## Density, mean nearest-neighbour distance, formation energy and band gap for a set of crystals of space group R3m that contain selenium

For each of 12 crystals of space group R3m that contain selenium, the table lists the density, mean nearest-neighbour distance, formation energy and band gap. These are computed values, obtained with PBEsol as implemented in Quantum ESPRESSO.

\begin{tabular}{lrrrr}
\hline
crystal & density (g/cm³) & mean nearest-neighbour distance (Å) & formation energy (eV/atom) & band gap (eV) \\
\hline
HgPb3Te3Se & 6.6 & 2.9249 & -0.1498 & 0.54 \\
GeSn3Te3Se & 6.3 & 2.8475 & -0.2578 & 0.00 \\
MgHg4Te4Se & 7.1 & 2.7633 & -0.2615 & 0.00 \\
Cd5Te4Se & 5.8 & 2.7597 & -0.3944 & 0.33 \\
Cd3HgTe3Se & 6.3 & 2.7538 & -0.3304 & 0.00 \\
MgCd4Te2Se3 & 5.3 & 2.6664 & -0.5809 & 0.29 \\
BeHg4Te4Se & 7.5 & 2.6535 & -0.1227 & 0.00 \\
Cd4Hg4Te3Se4S & 6.8 & 2.6476 & -0.2998 & 0.00 \\
CdHgSeS & 6.6 & 2.5597 & -0.3710 & 0.00 \\
VTl3Se3S & 7.1 & 2.5122 & -0.5119 & 1.41 \\
Zn5Cd2Se7 & 5.5 & 2.4628 & -0.6115 & 0.71 \\
Cs2CdSeSO6 & 4.9 & 1.9662 & -1.4710 & 3.28 \\
\hline
\end{tabular}

Crystals with a higher formation energy mostly have a higher density as well. One exception is GeSn3Te3Se. Its formation energy is higher than that of VTl3Se3S (-0.2578 eV/atom against -0.5119 eV/atom), and still its density, at 6.3 g/cm³, is lower than that of VTl3Se3S, at 7.1 g/cm³.

No crystal in the table exceeds the density of BeHg4Te4Se, which is 7.5 g/cm³, and none falls below that of Cs2CdSeSO6, which is 4.9 g/cm³. The 7 crystals that contain cadmium have a mean density of 5.9 g/cm³. For the others, the mean is 6.9 g/cm³. Band gaps calculated with PBEsol are usually smaller than measured ones.